Energy above the bulk and work function of sheets that contain niobium

Calculated values of the energy above the bulk and work function for 11 sheets that contain niobium are collected in the table. The calculations used r2SCAN+D3(BJ) in VASP.

| crystal | form | energy above the bulk (J/m²) | work function (eV) |
|---|---|---|---|
| NbS2 | 5 layers | 0.47 | 6.26 |
| NbSe2 | 2 layers | 0.48 | 5.75 |
| NbF4 | 2 layers | 0.42 | 5.27 |
| Nb2PdSe2S4 | 2 layers | 0.46 | 5.43 |
| NbMoSe4 | 2 layers | 0.50 | 5.70 |
| NbW3S8 | single layer | 0.50 | 5.92 |
| ZrNbTe2S2 | single layer | 0.43 | 4.86 |
| NbSbSe4 | 2 layers | 0.31 | 5.38 |
| TaNbPdS6 | single layer | 0.43 | 5.68 |
| NbW2S6 | single layer | 0.49 | 5.92 |
| HfTaNb2S8 | single layer | 0.43 | 5.57 |

In most cases, a crystal with a higher energy above the bulk also has a larger work function. Compare NbMoSe4 with NbS2. The energy above the bulk of NbMoSe4 is higher (0.50 J/m² against 0.47 J/m²), while its work function is smaller (5.70 eV against 6.26 eV).